This table brings together 10 crystals of space group I4/mmm and their mean nearest-neighbour distance and density. The numbers come from LDA calculations run in VASP. Unlike the other columns, the mean atomic mass needs no calculation: it comes straight from the formula.

```
crystal,mean nearest-neighbour distance (Å),mean atomic mass (u),density (g/cm³)
NiAuSn,2.6394,124.8,12.52
TaAs2,2.7422,110.3,11.37
Mo,2.5956,96.0,10.32
Zr2Zn,2.8624,82.6,7.18
Ba2HfO4,2.2246,73.9,7.62
CsZn2Al2,2.8126,63.5,4.55
RbZn2Al2,2.7700,54.0,4.11
KZn2Al2,2.7287,44.8,3.61
NaZn2Al2,2.6693,41.5,3.81
Co3NiSi8,2.2889,38.3,5.15
```

Of all the crystals in the table, NiAuSn has the highest density at 12.52 g/cm³, while KZn2Al2 has the lowest density at 3.61 g/cm³. A higher density mostly goes with a higher mean atomic mass here, although the trend is not strict. Not every crystal fits, though. Co3NiSi8 has a higher density than RbZn2Al2 (5.15 g/cm³ against 4.11 g/cm³), yet a lower mean atomic mass (38.3 u against 54.0 u). Although the atoms of RbZn2Al2 are heavier than those of Co3NiSi8, RbZn2Al2 is the less dense of the two. This is because each atom occupies more space, 21.81 Å³ compared with 12.37 Å³. Density is mean atomic mass over volume per atom, so the volume wins out here. On average, the density is 4.02 g/cm³ for the 4 crystals that contain aluminium and 9.03 g/cm³ for the rest. NaZn2Al2 3.81 g/cm³, KZn2Al2 3.61 g/cm³, RbZn2Al2 4.11 g/cm³, CsZn2Al2 4.55 g/cm³: along this series, where one element moves down its group, the density neither rises nor falls all the way.

Keep in mind that LDA typically underestimates volumes a little, so the densities come out slightly high.